Computed band gaps for crystals of three elements

We calculated the band gaps of 7 crystals of three elements with LDA in GPAW. The results are collected in the table. Structural relaxation was done separately, with r2SCAN, before these calculations. Unlike the other columns, the mean atomic mass requires no calculation beyond the formula.

| crystal | mean atomic mass (u) | band gap (eV) |
|---|---|---|
| ZrHfO4 (Pmmn) | 55.6 | 3.99 |
| HfSi3O8 (P2/m) | 32.6 | 1.68 |
| GaAlAs2 (P-4m2) | 61.6 | 0.92 |
| ZnHgS2 (P-4m2) | 82.5 | 0.36 |
| Zr4GeBi7 (Pm) | 158.4 | 0.00 |
| CoCu2Sn (Heusler) | 76.2 | 0.00 |
| Mn4Ga5Ni (P4/mmm) | 62.7 | 0.00 |

Crystals with a higher mean atomic mass mostly have a smaller band gap. ZnHgS2 does not follow this tendency: its mean atomic mass is higher than that of Mn4Ga5Ni (82.5 u compared with 62.7 u), yet its band gap is larger (0.36 eV compared with 0.00 eV).